### Elastic constant C12 and transverse speed of sound across crystals of space group R3m that contain molybdenum

What follows is a table of 12 crystals of space group R3m that contain molybdenum. The elastic constant C12 and transverse speed of sound in it were calculated at the MACE-MPA-0 level with MACE.

```
crystal      C12 (GPa)  transverse speed of sound (km/s)
MoSiC2            77.0                             3.981
Ta2Co9Mo         169.5                             3.083
ZrMoSiN           91.8                             2.322
Ni2MoSi3         135.7                             2.857
Zr2Ti2MoC5       138.6                             5.105
Ti2Co7Mo4        152.1                             2.968
Ta2Co7Mo4        159.1                             2.790
HfTa2MoC4        207.1                             3.980
TiNb2Co7Mo3      133.2                             2.907
HfWMoC2          179.4                             2.801
TiMoCN           225.9                             3.791
HfMoCN           193.0                             3.177
```

In this set, TiMoCN has the highest elastic constant C12, 225.9 GPa, and MoSiC2 the lowest, 77.0 GPa. If you compare the elastic constant C12 column with the transverse speed of sound column, there is no clear pattern between them in this set. Among the 3 crystals that contain silicon, the mean elastic constant C12 is 101.5 GPa. The remaining crystals give 173.1 GPa.